Films with (100) faces that contain phosphorus: band gap, ionisation energy and electron affinity

For 11 films with (100) faces that contain phosphorus, we calculated the band gap, ionisation energy and electron affinity with HSE06@PBE as implemented in GPAW 26.7.0. Structural relaxation was carried out earlier with a separate method, PBE.

```
crystal           crystal structure    film  band gap (eV)  ionisation energy (eV)  electron affinity (eV)
Ga2AsP(100)                    C2/m  13.1 Å          0.703                     4.8                     4.1
Al3Ga2As3P2(100)               Imm2   6.0 Å          1.009                     5.8                     4.8
AlGa2As2P(100)                 Imm2   6.0 Å          1.038                     5.7                     4.6
GaInAsP(100)                 Pmn2_1   6.2 Å          1.149                     5.5                     4.4
Ga4InP5(100)                   Imm2   5.9 Å          1.192                     5.8                     4.6
LiP5(100)                    Pna2_1  15.7 Å          1.438                     4.9                     3.5
Al2GaAs2P(100)                I-4m2   8.0 Å          1.833                     5.7                     3.9
GaIn2P3(100)                  I-4m2   8.2 Å          1.903                     5.6                     3.7
Al2GaP3(100)                  I-4m2   7.8 Å          2.139                     6.1                     4.0
Ga5AsP4(100)                   Imm2   3.9 Å          2.538                     6.0                     3.4
Al2Ga3As3P2(100)               Imm2   4.0 Å          2.567                     6.0                     3.4
```

In most cases, the crystals with the larger band gap have the smaller electron affinity. Al2GaP3(100) and LiP5(100) run against this tendency. Al2GaP3(100) has the larger band gap of the two (2.139 eV against 1.438 eV), yet its electron affinity is larger (4.0 eV against 3.5 eV).